### Tin vacancies: computed maximum atomic spin moment, maximum shift of a host atom and outward shift of the neighbours

The table below lists maximum atomic spin moment, maximum shift of a host atom and outward shift of the neighbours for 11 tin vacancies, all calculated with r2SCAN in VASP.

| crystal | crystal structure | defect | max. spin moment of an atom (μB) | max. shift of a host atom (Å) | mean outward shift of neighbours (Å) |
|---|---|---|---|---|---|
| Si7Sn | P-43m | Sn vacancy, cell of 31 atoms | 0.15 | 0.2 | -0.24 |
| Si3Sn3N8 | C2 | Sn vacancy (site 2 of 2), cell of 27 atoms | 0.58 | 0.2 | -0.08 |
| MnAuSn | half-Heusler | Sn vacancy, cell of 23 atoms | 4.35 | 0.0 | 0.02 |
| GeSn3O8 | R-3 | Sn vacancy, cell of 23 atoms | 0.63 | 0.3 | 0.12 |
| HfSn3O8 | Cmmm | Sn vacancy (site 2 of 2), cell of 23 atoms | 0.66 | 0.2 | 0.14 |
| HfSiSn2O8 | Immm | Sn vacancy, cell of 23 atoms | 0.50 | 0.3 | 0.17 |
| SnO2 | I4_1/amd | Sn vacancy, cell of 29 atoms | 0.69 | 0.5 | 0.20 |
| Zn2SnO4 | spinel | Sn vacancy, cell of 27 atoms | 0.64 | 0.2 | 0.22 |
| SnC | zinc blende | Sn vacancy, cell of 31 atoms | 0.43 | 0.3 | 0.25 |
| Cd2SnO4 | spinel | Sn vacancy, cell of 27 atoms | 0.71 | 0.3 | 0.31 |
| Sn2SO3 | R-3m | Sn vacancy (6-fold site), cell of 23 atoms | 0.63 | 0.4 | 0.37 |

The maximum atomic spin moment is largest for the Sn vacancy in MnAuSn, at 4.35 μB, and smallest for the Sn vacancy in Si7Sn, at 0.15 μB. There is no obvious pattern connecting outward shift of the neighbours with maximum atomic spin moment in the table.